# Calculated minimum direct gap, ionisation energy and electron affinity of films that contain gallium

Below are minimum direct gap, ionisation energy and electron affinity of 8 films that contain gallium, calculated with BLYP using SIESTA. Geometries come from a prior relaxation with PBEsol.

| crystal | crystal structure | film | minimum direct gap (eV) | ionisation energy (eV) | electron affinity (eV) |
|---|---|---|---|---|---|
| Ga3SbAs2(010) | Cc | 10.7 Å | 0.833 | 4.3 | 3.5 |
| Ga3SbAsP(11-20) | P3m1 | 6.1 Å | 0.457 | 4.6 | 4.3 |
| GaAlAs2(11-20) | R3m | 16.0 Å | 1.217 | 4.8 | 3.7 |
| GaInAs2(11-20) | P3m1 | 4.1 Å | 1.771 | 5.1 | 3.3 |
| GaCuO2(100) | Pna2_1 | 8.0 Å | 0.595 | 5.1 | 4.7 |
| AlGaO3(0001) | R-3 | 17.7 Å | 3.896 | 6.5 | 2.6 |
| Ga2O3(0001) | R-3c | 9.0 Å | 2.943 | 6.7 | 3.8 |
| NbGaO4(100) | I-4m2 | 3.8 Å | 4.037 | 7.6 | 3.7 |

The ionisation energy is highest for NbGaO4(100) and lowest for Ga3SbAs2(010), at 7.6 eV and 4.3 eV respectively. Crystals with a higher ionisation energy mostly have a larger minimum direct gap as well. Compare GaCuO2(100) with GaAlAs2(11-20). GaCuO2(100) has the higher ionisation energy, 5.1 eV against 4.8 eV, and still its minimum direct gap of 0.595 eV is smaller than the 1.217 eV of GaAlAs2(11-20). For the 4 entries that contain oxygen, the mean ionisation energy comes to 6.5 eV, while the rest come to 4.7 eV.